For 7 crystals that contain sodium we collect here the density, mean nearest-neighbour distance and band gap, obtained from calculations with LDA in VASP. It should be kept in mind that the mean atomic mass follows from the formula alone and is not a computed result.

```
crystal              mean atomic mass (u)  density (g/cm³)  mean nearest-neighbour distance (Å)  band gap (eV)
BaNaZrTaO6 (F-43m)                   52.8             6.59                               2.1664            2.6
NaLiH2 (P4/mmm)                       8.0             1.26                               2.1853            3.4
NaYF4 (R-3m)                         31.3             4.04                               2.2172            6.8
Na2Ta2S5O (I4/mmm)                   58.4             4.94                               2.4196            0.0
Na2CaH2Cl2 (P4/mmm)                  22.7             1.74                               2.4724            2.2
NaSnP (P6_3mc)                       57.6             3.96                               2.6851            0.5
NaSbP2 (Fd-3m)                       51.7             1.90                               3.0070            0.0
```

Compare NaLiH2 and NaYF4: the mean nearest-neighbour distance is 2.1853 Å and 2.2172 Å, nearly identical, whereas the band gap is 3.4 eV and 6.8 eV. The mean nearest-neighbour distance and the band gap broadly run against each other: where the mean nearest-neighbour distance is larger, the band gap is usually smaller. One exception is NaYF4: its mean nearest-neighbour distance of 2.2172 Å is larger than that of BaNaZrTaO6 (2.1664 Å), but its band gap, 6.8 eV, is larger than the 2.6 eV of BaNaZrTaO6.

One should expect the volumes from LDA to be slightly smaller than measured ones. The densities are then slightly too high.